For 7 crystals that contain indium, the effective hole masses were calculated with r2SCAN, using VASP. The table collects the results. The geometries are those obtained by relaxing each crystal with PBEsol. No calculation enters the mean atomic mass, which is fixed by the formula of each crystal.

```
crystal,structure,hole mass (mₑ),mean atomic mass (u)
AlIn3SbAsP2,Cm,0.2,78.8
AlGa2In2As3P2,Cm,0.2,68.3
AlInAsP,R3m,0.2,61.9
ScInN2,R-3m,0.4,46.9
ScInN2,Cm,0.7,46.9
AlGaIn2O6,Cm,2.3,42.2
Al2Ga5InN8,I-4m2,0.5,39.3
```

Averaged over the 3 crystals that contain phosphorus, the effective hole mass is 0.2 mₑ. For the remaining crystals it is 1.0 mₑ. The mean atomic mass and the effective hole mass tend to move in opposite directions: a higher mean atomic mass usually comes with a smaller effective hole mass. ScInN2 (Cm) and Al2Ga5InN8 go against the tendency. With 46.9 u against 39.3 u, the mean atomic mass of ScInN2 (Cm) is higher, while its effective hole mass, 0.7 mₑ, is larger than that of Al2Ga5InN8, 0.5 mₑ.